### Computed mean nearest-neighbour distance and surface energy of films that contain ruthenium

This entry collects the mean nearest-neighbour distance and surface energy of 11 films that contain ruthenium. All values come from MACE-MPA-0 calculations run in MACE.

| crystal | crystal structure | film | mean nearest-neighbour distance (Å) | surface energy (J/m²) |
|---|---|---|---|---|
| IrRu(110) | P4/mmm | 7.6 Å | 2.5913 | 2.82 |
| Ti4NbRu5(101) | P4/m | 11.2 Å | 2.5749 | 2.55 |
| Fe2PdRu(110) | P4/mmm | 8.4 Å | 2.5510 | 1.72 |
| BaRu2P2(101) | I4/mmm | 7.6 Å | 2.5101 | 1.28 |
| NiCu3Ru(110) | I4mm | 5.3 Å | 2.4948 | 1.71 |
| NiRu2(11-20) | P-3m1 | 3.9 Å | 2.4863 | 2.51 |
| CoRuSi2(001) | P2_1 | 9.1 Å | 2.3517 | 1.96 |
| CoRuSiGe(100) | P2_1 | 9.2 Å | 2.3436 | 1.84 |
| RuP4(001) | P-1 | 11.6 Å | 2.2299 | 1.24 |
| RuBiO3(11-20) | R3c | 11.6 Å | 2.0806 | 0.85 |
| HfTiRuN3(010) | Imm2 | 4.1 Å | 2.0414 | 1.02 |

On the whole, the mean nearest-neighbour distance follows the surface energy. Where the surface energy is higher, the mean nearest-neighbour distance is usually larger too. Compare NiRu2(11-20) with Fe2PdRu(110). The former has the higher surface energy, 2.51 J/m² against 1.72 J/m², but its mean nearest-neighbour distance is smaller, 2.4863 Å against 2.5510 Å. The largest mean nearest-neighbour distance in the set belongs to IrRu(110) (2.5913 Å), and the smallest belongs to HfTiRuN3(010) (2.0414 Å).